For 16 point defects in crystals that contain aluminium we collect here the maximum gap near the Fermi level and distance to the site's neighbours, obtained from calculations with PBE in VASP 6.6.1.

\begin{tabular}{lrrrr}
\hline
crystal & crystal structure & defect & max. gap near the Fermi level (eV) & mean distance to neighbours (Å) \\
\hline
Al2GaN3 & P6\_3mc & Ge-doped, cell of 48 atoms & 2.6 & 1.9623 \\
AlGaO3 & R3c & Mg-doped, cell of 40 atoms & 3.8 & 2.0831 \\
Ga3AlN4 & Pmc2\_1 & Sn-doped, cell of 32 atoms & 1.7 & 2.1082 \\
AlGa3O6 & R3 & In-doped, cell of 40 atoms & 2.6 & 2.1488 \\
AlAgO2 & R-3m & In-doped, cell of 28 atoms & 1.3 & 2.1561 \\
RbAlF4 & P4/mbm & Cd-doped, cell of 24 atoms & 5.7 & 2.1790 \\
Sc2AlInN4 & Cm & 25\% Hf & 1.2 & 2.2450 \\
AlInO3 & R32 & Cd-doped, cell of 40 atoms & 2.1 & 2.3009 \\
Li2AlInS4 & I-4 & Ga-doped, cell of 32 atoms & 2.9 & 2.3179 \\
Al3GaB2As6 & Cm & Zn-doped, cell of 36 atoms & 0.5 & 2.4068 \\
AlP & wurtzite & 12.5\% S & 1.7 & 2.4485 \\
Al3Ga3AsP5 & Pmm2 & S-doped, cell of 24 atoms & 1.1 & 2.4666 \\
AlAs & wurtzite & Ge-doped, cell of 36 atoms & 0.6 & 2.5579 \\
Al2AsP & Cm & Cd-doped, cell of 36 atoms & 1.2 & 2.6048 \\
AlIn2P3 & P3m1 & As-doped, cell of 24 atoms & 0.9 & 2.6142 \\
ScAlO3 & Pnma & 8.33\% As & 1.0 & 2.6888 \\
\hline
\end{tabular}

On the whole, the maximum gap near the Fermi level is smaller in crystals whose distance to the site's neighbours is larger, although not in every case. One exception is Ga-doped Li2AlInS4: its distance to the site's neighbours of 2.3179 Å is larger than that of Sn-doped Ga3AlN4 (2.1082 Å), but its maximum gap near the Fermi level, 2.9 eV, is larger than the 1.7 eV of Sn-doped Ga3AlN4. A further exception involves Cd-doped Al2AsP and Zn-doped Al3GaB2As6: Cd-doped Al2AsP has the larger distance to the site's neighbours (2.6048 Å against 2.4068 Å), yet its maximum gap near the Fermi level is larger than that of Zn-doped Al3GaB2As6 (1.2 eV against 0.5 eV). Although Mg-doped AlGaO3 and Sn-doped Ga3AlN4 share nearly the same distance to the site's neighbours (2.0831 Å versus 2.1082 Å), they differ clearly in maximum gap near the Fermi level, at 3.8 eV and 1.7 eV. In this set, no crystal exceeds ScAlO3 with 8.33% As in distance to the site's neighbours (2.6888 Å), and none falls below Ge-doped Al2GaN3 (1.9623 Å).